## Calculated density of states near the Fermi level and work function for films that contain cobalt

Here are 10 films that contain cobalt, each with its density of states near the Fermi level and work function as calculated by HSE06. The calculations were run in the unnamed code. Before these calculations, each structure was relaxed with another method, r2SCAN.

```
crystal             crystal structure    film  DOS within 0.2 eV of the Fermi level (states/eV per atom)  work function (eV)
ZrCoBC(100)                    P4/nmm   8.4 Å                                                      0.239                 4.3
CoS(10-10)                  NiAs type   5.7 Å                                                      0.282                 5.6
Al4GaCo5(110)                  P4/mmm   6.0 Å                                                      0.362                 4.7
Al5Co4Ru(110)                  P4/mmm   8.1 Å                                                      0.364                 4.7
HfCo4Ge6(001)                   I-42m   4.3 Å                                                      0.411                 5.0
Ti2CoNi2Si4(11-20)               P3m1   3.8 Å                                                      0.415                 4.2
Al4CoIr2(0001)                   R-3m  13.3 Å                                                      0.438                 4.5
CoPt3(111)                 Cu3Au type   6.6 Å                                                      0.565                 5.2
Ta5CoMo4(110)                  P4/mmm   9.0 Å                                                      0.622                 4.8
Ta8Co(110)                     I4/mmm  20.3 Å                                                      0.701                 5.0
```

Knowing the work function of a crystal here tells us little about its density of states near the Fermi level. Of all the crystals in the table, CoS(10-10) has the largest work function, at 5.6 eV, and Ti2CoNi2Si4(11-20) has the smallest, at 4.2 eV.